This table gives density and minimum optical phonon frequency for 10 crystals that contain antimony. The values are not measured. They were calculated with SevenNet-0, using SevenNet.

\begin{tabular}{lrr}
\hline
crystal & density (g/cm³) & min. optical phonon at Γ (cm⁻¹) \\
\hline
ScNi2Sb (Heusler) & 7.8 & 82.3 \\
Cu5HgSbO6 (P-31c) & 7.5 & 38.1 \\
GaBSb2 (C2/m) & 6.6 & 55.3 \\
GeBiSbS4 (I-4m2) & 5.1 & -172.2 \\
Fe2Sb2O7 (C2/m) & 4.8 & 71.3 \\
CsSb2Se6 (Fd-3m) & 4.7 & -46.2 \\
Ga3SbS4 (I4/mmm) & 4.5 & -127.3 \\
Mg2Sb (antifluorite) & 3.5 & 144.6 \\
Al4SbAsP2 (P-42m) & 3.3 & 92.5 \\
TaSbS5 (I4mm) & 3.1 & -143.1 \\
\hline
\end{tabular}

Mg2Sb has the highest minimum optical phonon frequency, 144.6 cm⁻¹. GeBiSbS4 has the lowest, -172.2 cm⁻¹. In this table, the minimum optical phonon frequency and the density show no clear relation. For the 3 crystals that contain sulfur, the mean minimum optical phonon frequency is -147.5 cm⁻¹, compared with 62.6 cm⁻¹ for the others.

When a phonon frequency in the table is negative, read it as imaginary. A structure with imaginary frequencies is not stable in the form in which it was computed.